**Table of formation energy and maximum atomic spin moment for crystals of space group R-3m**

The following table holds calculated values of the formation energy and maximum atomic spin moment for 9 crystals of space group R-3m. The calculations were done with PBE in SIESTA 5.4.2.

```
crystal	formation energy (eV/atom)	max. spin moment of an atom (μB)
FeO	-1.018	3.46
Mn3Co3S8	-0.560	2.88
Na2MgMn3O8	-2.021	2.84
ZrCr3N4	-0.912	2.77
Mn2Fe4HgGe	0.167	2.21
Mn3Ni3Ge2	-0.081	1.99
Co3Ir	0.075	1.74
CoMo3	0.213	1.45
Au4Ru	0.207	1.01
```

Where the formation energy is higher, the maximum atomic spin moment is mostly smaller. An exception is seen with FeO and Na2MgMn3O8: FeO has the higher formation energy (-1.018 eV/atom against -2.021 eV/atom), yet its maximum atomic spin moment (3.46 μB) is larger than that of Na2MgMn3O8 (2.84 μB). The largest maximum atomic spin moment in the table is found for FeO (3.46 μB), and the smallest for Au4Ru (1.01 μB).